Calculated band gaps of crystals of space group R3m that contain sulfur

Using Quantum ESPRESSO at the PBEsol level, we obtain the band gaps of 8 crystals of space group R3m that contain sulfur, listed in the table. We take the mean atomic mass directly from the formula, not from the calculations.

```
crystal     mean atomic mass (u)  band gap (eV)
Hg2TeS                       140           0.00
CsS3Cl                        53           1.70
Zn3Be2SeS4                    42           2.70
Zn3SeS2                       57           1.53
CsS3I                         71           1.37
CsS3Br                        62           1.38
Be3PbSe2S2                    57           0.00
ZrHf2GeS8                     65           0.00
```

The band gap falls steadily through the series CsS3Cl 1.70 eV, CsS3Br 1.38 eV, CsS3I 1.37 eV, in which one element descends its group. Crystals with a higher mean atomic mass mostly have a smaller band gap. A case that does not fit is the comparison of CsS3I (mean atomic mass 71 u, band gap 1.37 eV) with Be3PbSe2S2 (mean atomic mass 57 u, band gap 0.00 eV), where the higher mean atomic mass is accompanied by a larger band gap.